Computed effective hole mass and volume per atom for crystals that contain oxygen

We calculated the effective hole mass and volume per atom of 10 crystals that contain oxygen using r2SCAN as implemented in VASP 6.6.1, and the results are collected in the following table.

| crystal | structure | hole mass (mₑ) | volume per atom (Å³) |
|---|---|---|---|
| CsCa4AsO3 | P-6m2 | 2.1 | 25.28 |
| Y2Tl2S3O | Pm | 0.5 | 24.67 |
| YSbO4 | I4_1/amd | 1.8 | 14.70 |
| Sr3Hf2O7 | I4/mmm | 1.4 | 14.60 |
| Sr2HfPbO6 | Fm-3m | 1.3 | 14.45 |
| YZrNO2 | Pmma | 0.5 | 13.95 |
| LaYSc2O6 | Cm | 2.3 | 13.32 |
| ZrGeO4 | Pmmn | 1.7 | 10.68 |
| ZrHfTi2O8 | I-4 | 1.8 | 10.65 |
| ScTaO4 | P-4m2 | 1.2 | 10.57 |

Within this table, the volume per atom and the effective hole mass show no clear relation to each other. The volume per atom is largest for CsCa4AsO3 (25.28 Å³) and smallest for ScTaO4 (10.57 Å³). For the 3 crystals that contain zirconium, the mean volume per atom amounts to 11.76 Å³, whereas the other crystals have a mean of 16.80 Å³.